A comparison of band gaps in crystals of space group P3_121 that contain oxygen

The table gives calculated values of the band gaps for 7 crystals of space group P3_121 that contain oxygen. The calculations were done in GPAW with r2SCAN. The column with the mean atomic mass follows from the formula alone and is not a calculated result.

| crystal | mean atomic mass (u) | band gap (eV) |
|---|---|---|
| BPO4 | 17.63 | 8.19 |
| AlNO4 | 17.50 | 6.43 |
| BNO4 | 14.80 | 6.09 |
| GeO2 | 34.88 | 4.07 |
| BSbO4 | 32.76 | 3.15 |
| InSbO4 | 50.10 | 2.37 |
| In2O3 | 55.53 | 0.83 |

BPO4 has the largest band gap in the table (8.19 eV), while the smallest band gap belongs to In2O3 (0.83 eV). On the whole, the mean atomic mass tends to be lower where the band gap is larger. An exception is BPO4: its band gap is larger than that of BNO4 (8.19 eV against 6.09 eV), yet its mean atomic mass is higher (17.63 u against 14.80 u). The 3 crystals that contain boron have a mean band gap of 5.81 eV, while the others have a mean band gap of 3.42 eV.